**Computed lattice parameter a, formation energy and net spin moment per atom of crystals of space group P3_1**

The values of lattice parameter a, formation energy and net spin moment per atom in the table come from PBE+U calculations in VASP 6.6.1 on 16 crystals of space group P3_1. Unlike the other columns, the mean atomic mass depends only on the formula.

<table>
<tr><th>crystal</th><th>a (Å)</th><th>mean atomic mass (u)</th><th>formation energy (eV/atom)</th><th>net moment per atom (μB)</th></tr>
<tr><td>Na2VOF5</td><td>5.457</td><td>23.10</td><td>-2.90</td><td>0.0</td></tr>
<tr><td>VCrO2F4</td><td>5.125</td><td>26.37</td><td>-2.62</td><td>0.4</td></tr>
<tr><td>VMnO2F4</td><td>5.223</td><td>26.73</td><td>-2.61</td><td>0.5</td></tr>
<tr><td>VFeO2F4</td><td>5.321</td><td>26.85</td><td>-2.46</td><td>0.2</td></tr>
<tr><td>VGeCO5</td><td>6.753</td><td>26.95</td><td>-1.71</td><td>0.1</td></tr>
<tr><td>VMnOF5</td><td>5.464</td><td>27.11</td><td>-2.85</td><td>0.6</td></tr>
<tr><td>VFeOF5</td><td>5.315</td><td>27.22</td><td>-2.77</td><td>0.2</td></tr>
<tr><td>VCoO2F4</td><td>5.311</td><td>27.23</td><td>-2.30</td><td>0.2</td></tr>
<tr><td>VCoOF5</td><td>5.316</td><td>27.61</td><td>-2.60</td><td>0.4</td></tr>
<tr><td>LaCrBO5</td><td>7.117</td><td>35.21</td><td>-2.91</td><td>0.2</td></tr>
<tr><td>LaMnBO5</td><td>7.056</td><td>35.58</td><td>-2.77</td><td>0.4</td></tr>
<tr><td>LaMnAlO5</td><td>7.266</td><td>37.60</td><td>-2.88</td><td>0.4</td></tr>
<tr><td>GdGeBO5</td><td>6.907</td><td>40.09</td><td>-2.95</td><td>0.9</td></tr>
<tr><td>VAg2OF5</td><td>5.565</td><td>41.96</td><td>-2.12</td><td>0.0</td></tr>
<tr><td>VPbBO5</td><td>7.364</td><td>43.62</td><td>-2.34</td><td>0.0</td></tr>
<tr><td>CrHg2OF5</td><td>5.731</td><td>62.68</td><td>-2.00</td><td>0.3</td></tr>
</table>

At 7.364 Å, the lattice parameter a of VPbBO5 exceeds that of every other crystal here, and at 5.125 Å, the lattice parameter a of VCrO2F4 falls below all the rest. Crystals with a larger lattice parameter a mostly have a higher mean atomic mass as well. An exception is Na2VOF5, whose lattice parameter a of 5.457 Å is larger than that of VCoO2F4 (5.311 Å), while its mean atomic mass, 23.10 u, is lower than that of VCoO2F4, 27.23 u. For the 10 crystals that contain fluorine, the mean lattice parameter a is 5.383 Å, while the remaining crystals average 7.077 Å.